Entries: 10 point defects in crystals that contain phosphorus. For each, change in volume per atom and distance to the site's neighbours as calculated with PBE (CP2K 2026.2).

| crystal | crystal structure | defect | change in volume (%) | mean distance to neighbours (Å) |
|---|---|---|---|---|
| Ca4P2O | Fmmm | N-doped, +1.5% biaxial strain in the (110) plane, cell of 35 atoms | 0.6 | 2.26 |
| In5As2P3 | Imm2 | 20% Zn | -4.9 | 2.47 |
| NbP | WC type | 25% Cr, +1.5% biaxial strain in the (0001) plane | -3.5 | 2.48 |
| Al3As2P | P3m1 | Ge-doped, cell of 24 atoms | 0.6 | 2.51 |
| In4As3P | Cm | 16.7% Si | -0.6 | 2.61 |
| Al2In2SbAs2P | Pmm2 | 12.5% Se | 1.2 | 2.70 |
| In3AsPN | P3m1 | S-doped, cell of 24 atoms | 4.6 | 2.74 |
| BaPtP | P2_13 | 25% Te | 7.7 | 2.79 |
| GaInAsP | Cm | 25% Te | 5.6 | 2.80 |
| Sn4As3P | Pm-3m | Se-doped, cell of 32 atoms | 1.2 | 3.02 |

Range of change in volume per atom: from -4.9 % for In5As2P3 with 20% Zn to 7.7 % for BaPtP with 25% Te. Where the distance to the site's neighbours is larger, the change in volume per atom is mostly larger too. Counterexample: distance to the site's neighbours of NbP with 25% Cr is larger than that of N-doped Ca4P2O (2.48 Å, 2.26 Å), yet the change in volume per atom of NbP with 25% Cr is smaller (-3.5 %, 0.6 %). One more deviation concerns Se-doped Sn4As3P and BaPtP with 25% Te. Of the two, Se-doped Sn4As3P has the larger distance to the site's neighbours, 3.02 Å to 2.79 Å. Its change in volume per atom (1.2 %) is nevertheless smaller than that of BaPtP with 25% Te (7.7 %).